## Table of lattice parameter a, density and band gap for crystals of space group R-3

The table lists the lattice parameter a, density and band gap of 6 crystals of space group R-3, calculated with optB88-vdW in VASP. Mean atomic mass: computed from the formula, independent of the calculations.

| crystal | a (Å) | density (g/cm³) | mean atomic mass (u) | band gap (eV) |
|---|---|---|---|---|
| CoNiSe3 | 6.13 | 6.8 | 71 | 0.00 |
| Ba2ScBiO6 | 5.97 | 6.9 | 62 | 1.64 |
| Sr2ScBiO6 | 5.88 | 6.2 | 53 | 1.93 |
| CoNiS3 | 5.77 | 4.8 | 43 | 0.00 |
| Ca2ScBiO6 | 5.74 | 5.3 | 43 | 2.09 |
| CoNiO3 | 4.84 | 6.2 | 33 | 0.00 |

CoNiSe3 has the largest lattice parameter a in the table, 6.13 Å. The smallest is that of CoNiO3, 4.84 Å. The table shows a broad positive relation between lattice parameter a and mean atomic mass: a larger lattice parameter a usually accompanies a higher mean atomic mass. Values of lattice parameter a along a group: Ca2ScBiO6 5.74 Å, Sr2ScBiO6 5.88 Å, Ba2ScBiO6 5.97 Å. Each step down the group increases the lattice parameter a. Such calculations leave open whether all of these crystals can be made. A part of them exists only on paper.